Consider the 18 crystals of two elements in the table below, whose density and bulk modulus have been obtained from PBE+D3 calculations run in VASP. The mean atomic mass in the table is not a result of the calculations but follows directly from the formula.

```
crystal    structure  mean atomic mass (u)  density (g/cm³)  bulk modulus (GPa)
BN       zinc blende                 12.41             3.49               379.5
SiC           P6_3mc                 20.05             3.20               218.1
BAs      zinc blende                 42.87             5.18               134.8
SnC      zinc blende                 65.36             6.64               129.3
ZnSe       NiAs type                 72.18             6.32                76.8
AlAs     zinc blende                 50.95             3.66                70.5
Mg3P2          P-3m1                 26.97             2.36                65.8
GaAs     zinc blende                 72.32             5.17                64.8
AlSb     zinc blende                 74.37             4.15                52.8
InAs     zinc blende                 94.87             5.45                51.7
MgTe       rock salt                 75.95             4.88                50.3
CdSe        wurtzite                 95.69             5.55                49.5
GaSb     zinc blende                 95.74             5.41                49.0
ZnTe        wurtzite                 96.49             5.63                48.7
InSb     zinc blende                118.29             5.52                40.9
CdTe        wurtzite                120.00             5.71                39.0
Li3Pb          Fm-3m                 57.00             5.34                28.2
InSe        P6_3/mmc                 96.90             5.34                27.3
```

Broadly speaking, the crystals with a higher mean atomic mass are those with a lower bulk modulus, though the link is a tendency rather than a rule. InAs and Li3Pb go against this tendency. InAs has the higher mean atomic mass (94.87 u against 57.00 u), yet its bulk modulus is higher: 51.7 GPa against 28.2 GPa. The bulk modulus is highest for BN, at 379.5 GPa, and lowest for InSe, at 27.3 GPa.